Calculated values of the longitudinal speed of sound, Poisson's ratio and mean nearest-neighbour distance follow for 9 crystals that contain tin. The method is SevenNet-l3i5, and the program is SevenNet.

```
crystal      structure  longitudinal speed of sound (km/s)  Poisson's ratio  mean nearest-neighbour distance (Å)
GeSn2N4          I-42d                               5.776           0.2992                                1.952
SiSnPb2O8           P2                               5.288           0.3371                                1.933
Mg2Ti3SnO10         Cm                               7.621           0.3174                                1.932
Si4SnC5           P3m1                               9.174           0.2711                                1.912
CuAu3Sn4          C2/m                               2.985           0.3979                                2.768
Cu4Au3PdSn4       Amm2                               3.332           0.4095                                2.689
HfGeSn2O8           Pm                               5.749           0.3723                                2.007
Si2Ge3Sn          P3m1                               4.816           0.3114                                2.465
Ta6InSn           Pm-3                               3.976           0.3916                                2.732
```

The mean nearest-neighbour distance ranges from 1.912 Å for Si4SnC5 to 2.768 Å for CuAu3Sn4. A larger mean nearest-neighbour distance generally goes with a lower longitudinal speed of sound. GeSn2N4 and SiSnPb2O8 run against this tendency. GeSn2N4 has the larger mean nearest-neighbour distance, 1.952 Å against 1.933 Å, but its longitudinal speed of sound, 5.776 km/s, is higher than the 5.288 km/s of SiSnPb2O8. For SiSnPb2O8, the mean nearest-neighbour distance is 1.933 Å and the longitudinal speed of sound is 5.288 km/s. For Si4SnC5, these are 1.912 Å and 9.174 km/s. The mean nearest-neighbour distance is nearly the same, the longitudinal speed of sound clearly is not.